# Mean nearest-neighbour distance and minimum optical phonon frequency, crystals with the cubic Laves structure

Mean nearest-neighbour distance and minimum optical phonon frequency were calculated for 11 crystals with the cubic Laves structure with r2SCAN in the unnamed code and are collected below. The mean atomic mass column comes from the formula, not from the calculations.

| crystal | mean atomic mass (u) | mean nearest-neighbour distance (Å) | min. optical phonon at Γ (cm⁻¹) |
|---|---|---|---|
| Li2Mg | 13 | 2.93 | 73.94 |
| ZrMo2 | 94 | 2.84 | 171.59 |
| HfW2 | 182 | 2.84 | 133.60 |
| LaNi2 | 85 | 2.73 | 99.50 |
| MgZn2 | 52 | 2.72 | 85.25 |
| TiZn2 | 60 | 2.65 | 102.30 |
| NbZn2 | 75 | 2.64 | 106.84 |
| LuCo2 | 98 | 2.64 | 122.97 |
| V2Mo | 66 | 2.61 | 187.21 |
| ZrCo2 | 70 | 2.56 | 113.95 |
| TiCo2 | 55 | 2.46 | 14.70 |

The highest minimum optical phonon frequency belongs to V2Mo (187.21 cm⁻¹) and the lowest to TiCo2 (14.70 cm⁻¹). Where the mean atomic mass is higher, the minimum optical phonon frequency is mostly higher too. LaNi2 and V2Mo go against the trend. Mean atomic mass: 85 u and 66 u. Minimum optical phonon frequency: 99.50 cm⁻¹ and 187.21 cm⁻¹, so the minimum optical phonon frequency of LaNi2 is lower.